### Calculated outward shift of the neighbours and maximum shift of a host atom for point defects in crystals that contain aluminium

This section reports calculated values of the outward shift of the neighbours and maximum shift of a host atom for 18 point defects in crystals that contain aluminium. All calculations were carried out in VASP 6.6.1 at the PBE level.

```
crystal,crystal structure,defect,mean outward shift of neighbours (Å),max. shift of a host atom (Å)
AlGa4Sb5,R3m,"Sb vacancy (site 5 of 5), cell of 29 atoms",-0.318,0.61
Al2CdTe4,I-4,"Al vacancy (site 2 of 2), cell of 34 atoms",-0.278,0.76
AlInAsP,R3m,"As vacancy, cell of 27 atoms",-0.244,0.52
Al3InP4,P3m1,"In vacancy, cell of 31 atoms",-0.192,0.31
AlIn3O6,R3,"Al-on-In antisite (site 2 of 3), cell of 40 atoms",-0.182,0.25
AlIn2As2P,P3m1,"In vacancy (next to 1 As and 3 P), cell of 23 atoms",-0.166,0.18
AlGaInP3,P3m1,"Ga-on-In antisite (site 2 of 2), cell of 36 atoms",-0.138,0.16
Al3As2P,Imm2,"Al vacancy (next to 3 As and 1 P), cell of 29 atoms",-0.131,0.21
GaAlSb2,R3m,"Al-on-Sb antisite (next to 3 Al and 1 Ga), cell of 28 atoms",-0.113,0.18
BaSrAl8,C2/m,"Al vacancy (site 1 of 3), cell of 29 atoms",-0.102,0.17
AlSb,wurtzite,"Al-on-Sb antisite, +1% biaxial strain in the (0001) plane, cell of 36 atoms",-0.082,0.10
Al2GaIn3N6,P3m1,"N vacancy (next to 1 Ga and 3 In), cell of 35 atoms",-0.061,0.21
ScAlGaN3,Imm2,"Ga-on-Al antisite, cell of 30 atoms",0.053,0.07
Al3GaAsP3,Pmm2,"As-on-P antisite (site 1 of 3), cell of 32 atoms",0.063,0.07
Al4CuIrRu2,Pmmm,"Al-on-Ir antisite, cell of 32 atoms",0.088,0.09
Al2SbAs,R3m,"As-on-Al antisite (next to 3 As and 1 Sb), cell of 28 atoms",0.131,0.18
YScAlN3,P3m1,"Al vacancy, cell of 23 atoms",0.143,0.16
Y3Sc2AlN6,P3m1,"Sc vacancy (site 2 of 2), cell of 35 atoms",0.172,0.18
```

The data suggest an inverse link between maximum shift of a host atom and outward shift of the neighbours, in the sense that a smaller outward shift of the neighbours is mostly found together with a larger maximum shift of a host atom. A counterexample is provided by the Sc vacancy in Y3Sc2AlN6 and the Al-on-Sb antisite in AlSb. The former has the larger maximum shift of a host atom, 0.18 Å as opposed to 0.10 Å, but the larger outward shift of the neighbours, 0.172 Å as opposed to -0.082 Å.